# Calculated density, mean nearest-neighbour distance and formation energy of crystals of three elements

This table contains calculated density, mean nearest-neighbour distance and formation energy for 17 crystals of three elements. Method: PET-OMat-S. Program: UPET. Unlike the other quantities, the mean atomic mass requires no calculation beyond the formula.

```
crystal    structure  mean atomic mass (u)  density (g/cm³)  mean nearest-neighbour distance (Å)  formation energy (eV/atom)
Ti2PN           R-3m                    35              4.7                                 2.24                     −1.3427
Zr7HfS4           Cm                    79              6.5                                 2.66                     −1.0687
Zn2SeS           R3m                    60              4.6                                 2.39                     −0.7533
Li4BrN         P-43m                    20              1.6                                 1.92                     −0.5897
Al2CoCu         Cmme                    44              5.8                                 2.51                     −0.3824
Al12CuPt3      Im-3m                    61              6.7                                 2.76                     −0.3631
In4AuPd       P4/mmm                   127              8.9                                 2.82                     −0.3443
AlB4P5            Cm                    23              2.8                                 2.01                     −0.3183
Hf2AgSb3       P-4m2                   138             10.0                                 2.93                     −0.3075
TiPdSi4         R-3m                    44              4.6                                 2.48                     −0.3044
In3AsP2           Pm                    80              4.8                                 2.59                     −0.2277
CsLaSi4         Pmmm                    64              3.7                                 2.73                     −0.2276
Ge7TeSe6        C2/m                    79              5.6                                 2.79                     −0.1796
Al2CoNi          R3m                    43              5.5                                 2.45                     −0.1026
ErZrHf2         Pmm2                   154             10.6                                 3.19                      0.0588
NiCuRu          I4mm                    74             10.1                                 2.53                      0.1732
Si3Sn2C5          Cm                    38              5.0                                 1.95                      0.2302
```

Where the mean nearest-neighbour distance is larger, the mean atomic mass is mostly higher as well. An exception is Al12CuPt3: its mean nearest-neighbour distance is larger than that of In3AsP2 (2.76 Å against 2.59 Å), but its mean atomic mass is lower (61 u against 80 u). Across the table, the mean nearest-neighbour distance ranges from 1.92 Å for Li4BrN to 3.19 Å for ErZrHf2.